## Table of distance to the site's neighbours and change in volume per atom: point defects in crystals that contain oxygen

This page collects calculated values of distance to the site's neighbours and change in volume per atom for 8 point defects in crystals that contain oxygen. All calculations were carried out in the unnamed plane-wave code with PBEsol.

```
crystal	crystal structure	defect	mean distance to neighbours (Å)	change in volume (%)
Ta2O5	C2/c	Cu-doped, cell of 42 atoms	1.9311	-1.599
Ga4InCu3O8	Pmm2	Si-doped, cell of 32 atoms	1.8276	-1.151
MgBi2O6	P4_2/mnm	Hf-doped, cell of 36 atoms	2.0829	-0.427
Nb4O5	P4_2/nmc	2.5% N	2.1177	-0.127
LaBi2IO4	P4/mmm	Mg-doped, cell of 32 atoms	2.0725	-0.008
MgZn7O8	Amm2	6.25% N	1.9485	0.067
IrO2	P4_2/mnm	S-doped, cell of 24 atoms	2.1145	3.713
TaVO4	Cmmm	6.25% Cl	2.3637	4.028
```

Crystals with a larger change in volume per atom tend to have a larger distance to the site's neighbours as well, although the trend is not without exceptions. A case that does not fit is the comparison of MgZn7O8 with 6.25% N (change in volume per atom 0.067 %, distance to the site's neighbours 1.9485 Å) with Hf-doped MgBi2O6 (change in volume per atom -0.427 %, distance to the site's neighbours 2.0829 Å), where the larger change in volume per atom is accompanied by a smaller distance to the site's neighbours. Among the crystals listed, TaVO4 with 6.25% Cl has the largest distance to the site's neighbours, at 2.3637 Å, while Si-doped Ga4InCu3O8 has the smallest, at 1.8276 Å.